Table of calculated minimum direct gaps for crystals of space group R-3m

For 8 crystals of space group R-3m, the minimum direct gaps were calculated with PBEsol using FLEUR MaX-R8.1. The results are collected in the following table. The mean atomic mass is obtained from the composition and does not depend on the calculations.

| crystal | mean atomic mass (u) | minimum direct gap (eV) |
|---|---|---|
| ZnGeN2 | 42 | 1.04 |
| NaYS2 | 44 | 2.97 |
| K4CdP2 | 47 | 0.96 |
| Zr3HfO8 | 48 | 3.68 |
| NaLaS2 | 57 | 2.87 |
| Mg3ZnSe4 | 57 | 1.24 |
| NaAsSe2 | 64 | 1.28 |
| NaBiS2 | 74 | 1.55 |

For the crystals listed, the mean atomic mass gives no reliable indication of the minimum direct gap. At the two ends of the range in minimum direct gap are K4CdP2, with 0.96 eV, and Zr3HfO8, with 3.68 eV.